### Crystals of space group P1: density, formation energy and volume per atom

Below are the density, formation energy and volume per atom of 9 crystals of space group P1. The calculations used LDA as implemented in VASP. Mean atomic masses need no calculation of the kind above. They are read off the chemical formula.

| crystal | density (g/cm³) | formation energy (eV/atom) | mean atomic mass (u) | volume per atom (Å³) |
|---|---|---|---|---|
| MgZnCdHg3Te6 | 6.8 | -0.321 | 130.79 | 32.1 |
| AlTlCu2SeS3 | 5.5 | -0.562 | 66.70 | 20.1 |
| Ga4B2Sb3P3 | 5.3 | -0.029 | 63.23 | 19.7 |
| Mg3Zn5Te2Se6 | 4.8 | -0.766 | 70.55 | 24.5 |
| Mg4SiGe3N8 | 4.2 | -1.059 | 28.45 | 11.2 |
| Li4TeSeO6 | 4.0 | -1.836 | 27.53 | 11.3 |
| CsZnBAsPO8 | 4.0 | -2.257 | 34.08 | 14.1 |
| Sc2CdS4 | 3.2 | -1.377 | 47.22 | 24.4 |
| Li4Si3GeO10 | 2.8 | -2.759 | 19.15 | 11.3 |

There is a tendency for the formation energy to be higher when the density is higher. CsZnBAsPO8 and Sc2CdS4 go against this tendency. CsZnBAsPO8 has the higher density (4.0 g/cm³ against 3.2 g/cm³), yet its formation energy is lower: -2.257 eV/atom against -1.377 eV/atom. Ga4B2Sb3P3 has the highest formation energy in the table, -0.029 eV/atom, and Li4Si3GeO10 has the lowest formation energy, -2.759 eV/atom. These results say nothing about whether each crystal can actually be made, and some are known only from calculations.